All entries are calculated values: the density of states near the Fermi level and mean nearest-neighbour distance of 10 crystals of three elements, computed with r2SCAN using GPAW 26.7.0.

| crystal | structure | DOS within 0.2 eV of the Fermi level (states/eV per atom) | mean nearest-neighbour distance (Å) |
|---|---|---|---|
| KNbSe3 | cubic perovskite | 0.5 | 2.76 |
| Al3CuPt | P-3m1 | 0.2 | 2.48 |
| Al4CuRh | Cmmm | 0.4 | 2.53 |
| InAuO | Cmme | 0.1 | 2.14 |
| TiMoN | I-4m2 | 0.5 | 2.09 |
| Mg3InAg4 | R-3m | 0.2 | 2.85 |
| Sc3TiO6 | P-62m | 0.4 | 1.97 |
| NbMoO5 | I4mm | 0.3 | 1.86 |
| TaWSi2 | Pmc2_1 | 0.5 | 2.51 |
| Ge6SnC | P3m1 | 0.0 | 2.30 |

A comparison of the mean nearest-neighbour distance and density of states near the Fermi level columns reveals no consistent trend. A similar mean nearest-neighbour distance does not imply a similar density of states near the Fermi level: Al3CuPt and TaWSi2 agree closely in mean nearest-neighbour distance (2.48 Å and 2.51 Å), yet their densities of states near the Fermi level are 0.2 states/eV per atom and 0.5 states/eV per atom. The mean nearest-neighbour distance ranges from 1.86 Å for NbMoO5 to 2.85 Å for Mg3InAg4.